### Films that contain aluminium: density of states near the Fermi level, mean nearest-neighbour distance and work function

Below you'll find density of states near the Fermi level, mean nearest-neighbour distance and work function for 9 films that contain aluminium. These are calculated values (PBEsol, run in SIESTA 5.4.2).

```
crystal         crystal structure                     film  DOS within 0.2 eV of the Fermi level (states/eV per atom)  mean nearest-neighbour distance (Å)  work function (eV)
Al3Cu5Sn2(110)                  –  10 Å, Sn at the surface                                                       0.28                                2.567               3.986
Ta2Al3Ga3(100)                  –   8 Å, Ga at the surface                                                       0.58                                2.691               4.307
Al5CoNi4(110)              P4/mmm                    8.0 Å                                                       0.55                                2.426               4.647
Ta2Al3In3(100)                  –   8 Å, In at the surface                                                       0.61                                2.757               4.171
AlCoCu(110)          half-Heusler                    7.7 Å                                                       0.85                                2.355               4.218
Zn2Al5(100)                  C2/m                    9.4 Å                                                       0.41                                2.692               3.597
Ti3Al2Ga(001)                   –  14 Å, Al at the surface                                                       1.09                                2.750               4.195
Al2In(10-10)            CdI2 type                   13.3 Å                                                       0.43                                2.848               3.840
Al3Ni(11-20)                 R-3m                    7.2 Å                                                       0.48                                2.483               4.049
```

At the top end for work function is Al5CoNi4(110) with 4.647 eV. At the bottom is Zn2Al5(100) with 3.597 eV. As a rule, a higher density of states near the Fermi level goes along with a larger work function in this table, though it doesn't hold for every pair. A case that breaks the pattern is Ti3Al2Ga(001). Its density of states near the Fermi level is higher than that of Al5CoNi4(110) (1.09 states/eV per atom vs. 0.55 states/eV per atom), and still its work function is smaller, 4.195 eV against 4.647 eV for Al5CoNi4(110).